Debye temperature and density for a set of crystals that contain tantalum

The following values of the Debye temperature and density refer to 12 crystals that contain tantalum and were obtained from SevenNet-l3i5 calculations performed with SevenNet 0.13.0. The column giving the mean atomic mass follows from the formula and therefore carries no computational uncertainty.

```
crystal                mean atomic mass (u)  elastic Debye temperature (K)  density (g/cm³)
TaNbB4 (Immm)                          52.8                            630             9.42
Lu3TaO7 (Cmmm)                         74.4                            435             9.49
Ba2TaRuO6 (Fm-3m)                      65.3                            426             7.83
Lu2TaNbO8 (C2)                         62.6                            399             8.62
TaNbC (P3m1)                           95.3                            390            11.15
TaVCo6 (P-6m2)                         73.2                            378            10.57
TaWMo2As2P2 (Pmm2)                     96.1                            351            10.07
Sc2TaNbRu4 (P4/nmm)                    96.0                            301             9.84
TaNb3Zn2Ge4Sb2 (I4mm)                  93.7                            298             8.42
Ta6AlSi (Pm-3)                        142.6                            289            13.79
TaPb2AsS6 (C2/m)                       86.3                            190             6.09
Ta2CoRu (P4/mmm)                      130.5                            183            14.35
```

For most pairs of crystals in the table, the one with the higher Debye temperature has the lower mean atomic mass. An exception is TaWMo2As2P2 compared with TaPb2AsS6: its Debye temperature is higher, 351 K against 190 K, yet its mean atomic mass, 96.1 u, is higher than the 86.3 u of TaPb2AsS6. The same departure is seen for Lu3TaO7 relative to Lu2TaNbO8: with 435 K against 399 K, Lu3TaO7 has the higher Debye temperature, and yet its mean atomic mass (74.4 u) is higher than that of Lu2TaNbO8 (62.6 u). The Debye temperature ranges from 183 K for Ta2CoRu to 630 K for TaNbB4.